### The maximum shift of a host atom, gap between filled and empty levels, defect formation energy and outward shift of the neighbours of point defects in crystals that contain titanium as calculated

The table below lists the maximum shift of a host atom, gap between filled and empty levels, defect formation energy and outward shift of the neighbours of 6 point defects in crystals that contain titanium, as I calculated them with rev-vdW-DF2 in VASP 6.6.1.

\begin{tabular}{lrrrrrr}
\hline
crystal & crystal structure & defect & max. shift of a host atom (Å) & gap between filled and empty levels (eV) & defect formation energy (eV) & mean outward shift of neighbours (Å) \\
\hline
HfTiS4 & P-3m1 & Hf vacancy, cell of 23 atoms & 1.3 & 0.575 & 7.44 & 0.228 \\
ZrTiSeS3 & P3m1 & Zr vacancy, cell of 23 atoms & 0.9 & 0.272 & 6.70 & -0.004 \\
TiSnSe2S2 & P3m1 & S-on-Sn antisite, cell of 24 atoms & 0.1 & 0.136 & 1.95 & -0.079 \\
TiSnSeS3 & P3m1 & Ti vacancy (next to 3 S and 3 Se), cell of 35 atoms & 1.0 & 0.056 & 5.15 & -0.175 \\
TiMoTe3Se & P3m1 & Ti vacancy, cell of 23 atoms & 0.2 & 0.000 & 3.46 & 0.074 \\
Hf3TiS8 & P2/m & S vacancy (site 2 of 3), cell of 23 atoms & 0.4 & 0.000 & 3.02 & 0.349 \\
\hline
\end{tabular}

The maximum shift of a host atom of the Hf vacancy in HfTiS4, 1.3 Å, is the largest in the table, and that of the S-on-Sn antisite in TiSnSe2S2, 0.1 Å, is the smallest. I find that a higher defect formation energy usually goes with a larger maximum shift of a host atom here. I note the Zr vacancy in ZrTiSeS3 and the Ti vacancy in TiSnSeS3 as one departure from the rule. The defect formation energy of the Zr vacancy in ZrTiSeS3 (6.70 eV) is higher than that of the Ti vacancy in TiSnSeS3 (5.15 eV), and still its maximum shift of a host atom, 0.9 Å, is smaller than 1.0 Å.